The table lists the bulk modulus and formation energy of 11 crystals of space group I-4m2. All values were calculated with LDA in GPAW 26.7.0.

```
crystal	bulk modulus (GPa)	formation energy (eV/atom)
In3Sb2As	48	-0.115
MgCd2Te2S	50	-0.599
ZnHg2Te3	50	-0.229
In3As2P	64	-0.212
Al2GaSbAs2	68	-0.283
Si2Ge3Sn	75	0.063
AlGa2SbP2	78	-0.325
AlGa2AsP2	86	-0.428
AlGa2P2N	115	-0.380
Sc2SeO2	132	-3.045
Lu2VPO8	167	-3.313
```

Where the formation energy is higher, the bulk modulus is usually lower. One exception concerns Si2Ge3Sn and MgCd2Te2S. Of the two, Si2Ge3Sn has the higher formation energy, at 0.063 eV/atom compared with -0.599 eV/atom. Its bulk modulus of 75 GPa is nevertheless higher than the 50 GPa found for MgCd2Te2S. Lu2VPO8 shows the highest bulk modulus in the table, with 167 GPa. In3Sb2As lies at the other end, with 48 GPa.